I ran PET-MAD-S 1.6+D3(BJ) calculations in UPET 0.3.1 for 11 crystals of space group P3m1 that contain chlorine, and the table collects the resulting lattice parameter a and maximum zone-centre phonon frequency without LO shift.

\begin{tabular}{lrr}
\hline
crystal & a (Å) & max. phonon at Γ, no LO shift (cm⁻¹) \\
\hline
Cd2BrCl3 & 3.87 & 234.1 \\
Mg2BrCl3 & 3.67 & 385.1 \\
Zn2BrCl3 & 3.59 & 271.6 \\
CuBiAsCl & 3.88 & 250.1 \\
TiAsCl & 3.48 & 339.1 \\
CuBiPCl & 3.80 & 419.8 \\
CuBiSbCl & 3.98 & 198.6 \\
Ag4I3Cl & 4.43 & 195.5 \\
Zn2NCl & 3.41 & 638.8 \\
Ca2BrCl3 & 4.12 & 295.0 \\
CuAgBrCl & 3.99 & 247.7 \\
\hline
\end{tabular}

Of all the crystals in the table, Zn2NCl has the highest maximum zone-centre phonon frequency without LO shift, 638.8 cm⁻¹. The lowest maximum zone-centre phonon frequency without LO shift, 195.5 cm⁻¹, belongs to Ag4I3Cl. I see a general tendency for the maximum zone-centre phonon frequency without LO shift to be lower when the lattice parameter a is larger. It is a tendency, not a law. Ca2BrCl3 and Cd2BrCl3 break the pattern. With 4.12 Å, Ca2BrCl3 has the larger lattice parameter a (against 3.87 Å for Cd2BrCl3), while its maximum zone-centre phonon frequency without LO shift of 295.0 cm⁻¹ is higher than the 234.1 cm⁻¹ of Cd2BrCl3. A second exception involves CuBiPCl and Zn2BrCl3: CuBiPCl has the larger lattice parameter a (3.80 Å against 3.59 Å), yet its maximum zone-centre phonon frequency without LO shift of 419.8 cm⁻¹ is higher than the 271.6 cm⁻¹ of Zn2BrCl3. In the series CuBiPCl 419.8 cm⁻¹, CuBiAsCl 250.1 cm⁻¹, CuBiSbCl 198.6 cm⁻¹, one element is replaced by its heavier neighbour in the same group each time, and the maximum zone-centre phonon frequency without LO shift goes down each time.